The table lists the calculated ionisation energy, electron affinity and band gap of 12 films with (110) faces. All values were obtained with LAK in VASP. The structures used here come from a prior relaxation with PBEsol.

```
crystal,crystal structure,film,ionisation energy (eV),electron affinity (eV),band gap (eV)
GaIn2N3(110),–,"11 Å, Ga at the surface",5.781,5.093,0.7
AlIn2N3(110),–,"11 Å, Al at the surface",5.487,4.723,0.8
Si4SbN3O2(110),–,"9 Å, Sb at the surface",5.015,4.175,0.8
TiSiO4(110),Imm2,14.6 Å,6.487,5.521,1.0
Sn2SeS3(110),Imm2,15.7 Å,6.111,5.110,1.0
InAs(110),zinc blende,17.2 Å,5.173,4.140,1.0
Cd5Te2S3(110),–,"10 Å, Te at the surface",5.064,3.692,1.4
AlN(110),rock salt,10.0 Å,4.689,3.155,1.5
MgV2O6(110),C2/m,9.8 Å,7.820,4.972,2.8
BN(110),zinc blende,5.1 Å,6.772,3.352,3.4
NaC(110),I4_1/acd,11.9 Å,5.225,1.726,3.5
LiH(110),rock salt,14.1 Å,4.711,0.888,3.8
```

As a tendency, the crystals with the larger band gaps have the smaller electron affinities. MgV2O6(110) and InAs(110) depart from this tendency. The band gap of MgV2O6(110) is larger (2.8 eV against 1.0 eV), but its electron affinity is larger (4.972 eV against 4.140 eV).